Calculations with rSCAN in GPAW give the band gaps of the 11 crystals that contain zinc listed below. The structures used here come from an earlier relaxation with PBEsol. No calculation enters the mean atomic mass, which is fixed by the formula of each crystal.

```
crystal    structure  band gap (eV)  mean atomic mass (u)
Mg3ZnO4        Pm-3m            3.0                  25.3
Zn3CdS4           Pm            2.3                  54.6
Zn2SeS          P3m1            2.1                  60.4
ZnSe        wurtzite            2.0                  72.2
ZnO        rock salt            1.6                  40.7
Mg3ZnSe4        C2/m            1.4                  56.8
LuZnAgP2        P3m1            0.6                  82.0
ZrZn2Al       P4/mmm            0.0                  62.2
Mg3ZnSe4       Pm-3m            0.0                  56.8
ZnPt3     Cu3Au type            0.0                 162.7
KZnBi         P4/nmm            0.0                 104.5
```

The band gap and the mean atomic mass tend to move in opposite directions: a larger band gap usually comes with a lower mean atomic mass. Compare ZnSe with Mg3ZnSe4 (Pm-3m): a larger band gap for ZnSe (2.0 eV against 0.0 eV) comes with a higher mean atomic mass (72.2 u against 56.8 u).